For 7 point defects in crystals that contain calcium, the maximum gap near the Fermi level and substitution energy were calculated with r2SCAN using VASP 6.6.1. The results are collected in the following table.

| crystal | crystal structure | defect | max. gap near the Fermi level (eV) | substitution energy (eV) |
|---|---|---|---|---|
| Ca3SiO | Imma | P-doped, cell of 30 atoms | 0.5 | 6.23 |
| SrCaOsH6 | F-43m | Co-doped, cell of 36 atoms | 1.8 | 1.32 |
| CaP | P-62m | Pb-doped, cell of 36 atoms | 0.2 | 2.56 |
| CaTiO3 | Pnma | Ta-doped, cell of 40 atoms | 3.0 | 0.93 |
| CaMgF4 | P4/mmm | Na-doped, cell of 24 atoms | 7.0 | 7.14 |
| CaZn2As2 | P-3m1 | Al-doped, cell of 30 atoms | 0.6 | 0.57 |
| CaO | rock salt | Si-doped, cell of 32 atoms | 1.4 | 11.17 |

Comparing the maximum gap near the Fermi level with the substitution energy across the table reveals no clear pattern. Of the crystals in the table, Na-doped CaMgF4 has the largest maximum gap near the Fermi level (7.0 eV) and Pb-doped CaP the smallest (0.2 eV). All defects are taken as neutral. Their energies are given for exchange of atoms with the pure elements.